**Properties of point defects in crystals that contain sulfur: distance to the site's neighbours and change in volume per atom**

Calculations with PET-OMat-S+D3(BJ) in UPET supplied the distance to the site's neighbours and change in volume per atom shown below for 11 point defects in crystals that contain sulfur.

\begin{tabular}{lrrrr}
\hline
crystal & crystal structure & defect & mean distance to neighbours (Å) & change in volume (\%) \\
\hline
InBi3Se3S3 & Cm & Cl-doped, cell of 30 atoms & 3.1269 & 0.388 \\
Ga3InSe3S & P3m1 & I-doped, cell of 32 atoms & 2.7753 & 1.805 \\
NiPS3 & C2/m & Bi-doped, cell of 30 atoms & 2.6948 & 0.919 \\
LiCrS2 & C2/m & Pb-doped, cell of 32 atoms & 2.6337 & 4.811 \\
Zr2Sn2SeS7 & P3m1 & 25\% Sb & 2.6298 & 0.124 \\
W4Te3S5 & P3m1 & Mo-doped, cell of 36 atoms & 2.4324 & -0.047 \\
ZnS & P6\_3mc & Se-doped, cell of 48 atoms & 2.4230 & 0.650 \\
WMoSe2S2 & P-6m2 & Fe-doped, cell of 24 atoms & 2.3201 & -1.139 \\
Ga4TeSe2S & P3m1 & 25\% P & 2.3139 & -2.104 \\
PtSnS4 & P3m1 & 6.25\% N & 2.1492 & -3.300 \\
CdS & P6\_3mc & 4.17\% B & 1.9834 & -2.770 \\
\hline
\end{tabular}

At one end of the range stands Pb-doped LiCrS2, with a change in volume per atom of 4.811 %. At the other stands PtSnS4 with 6.25% N, with -3.300 %. There is a general tendency for the distance to the site's neighbours to be larger in crystals with a larger change in volume per atom. The tendency does not hold for Pb-doped LiCrS2 and Cl-doped InBi3Se3S3. With a change in volume per atom of 4.811 %, Pb-doped LiCrS2 exceeds Cl-doped InBi3Se3S3 (0.388 %), while its distance to the site's neighbours of 2.6337 Å is smaller than the 3.1269 Å of Cl-doped InBi3Se3S3.